We compute the minimum direct gap, effective electron mass and formation energy of 14 crystals of four elements with LDA, using CP2K, and collect the results in the table below.

| crystal | structure | minimum direct gap (eV) | electron mass (mₑ) | formation energy (eV/atom) |
|---|---|---|---|---|
| ZrTiGe2O6 | P4mm | 2.313 | 0.43 | −2.476 |
| RbKAl2Br8 | Cmmm | 2.275 | 0.31 | −1.587 |
| ScAlGaN3 | Cm | 3.111 | 0.29 | −1.477 |
| MgAg2C2O6 | R-3 | 1.474 | 0.60 | −1.467 |
| ScBiTeSe2 | R3m | 0.692 | 0.51 | −0.874 |
| Al3B3PN5 | Amm2 | 1.782 | 0.48 | −0.796 |
| MgPbSeS | Pmm2 | 1.404 | 0.40 | −0.718 |
| ZnCd2HgS4 | Pm | 0.588 | 0.08 | −0.619 |
| Bi2PICl2 | Pmn2_1 | 0.938 | 0.50 | −0.589 |
| Pb4TeSeS2 | P3m1 | 1.057 | 0.22 | −0.315 |
| AlGa2SbAs2 | Imm2 | 0.483 | 0.04 | −0.275 |
| AlIn2SbP2 | I-4m2 | 0.410 | 0.06 | −0.239 |
| MgSn3C4N8 | R-3m | 1.891 | 0.54 | −0.123 |
| Al2GaB2As5 | Imm2 | 0.300 | 0.36 | −0.110 |

A larger minimum direct gap mostly goes with a lower formation energy in this set. One exception is MgSn3C4N8: its minimum direct gap is larger than that of ScBiTeSe2 (1.891 eV against 0.692 eV), yet its formation energy is higher (−0.123 eV/atom against −0.874 eV/atom). For the 3 entries that contain nitrogen, the average minimum direct gap comes to 2.261 eV, while the remaining entries average 1.085 eV.